Below you will find lattice parameter b, lattice parameter a and density of 8 crystals of space group C222 that contain silicon. The numbers come from MACE-MPA-0+D3(BJ) calculations run in MACE 0.3.16.

```
crystal	b (Å)	a (Å)	density (g/cm³)
Cr2MoSi6	7.79	4.491	5.568
Si2SnO6	9.58	5.225	3.079
Si2GeO6	9.06	5.142	2.833
ZrSi2O6	10.03	5.181	2.603
Si2CO6	8.19	4.889	2.590
TiSi2O6	9.48	5.163	2.348
W2MoSi6	7.93	4.582	8.900
Cr2WSi6	7.77	4.477	6.902
```

The largest lattice parameter a in the table belongs to Si2SnO6, at 5.225 Å, and the smallest to Cr2WSi6, at 4.477 Å. In most cases a larger lattice parameter a goes along with a larger lattice parameter b.

The trend breaks for Si2SnO6 and ZrSi2O6. With 5.225 Å against 5.181 Å, the lattice parameter a of Si2SnO6 is larger, while its lattice parameter b of 9.58 Å is smaller than the 10.03 Å of ZrSi2O6. For lattice parameter a, the mean is 5.120 Å across the 5 crystals that contain oxygen and 4.517 Å across the others.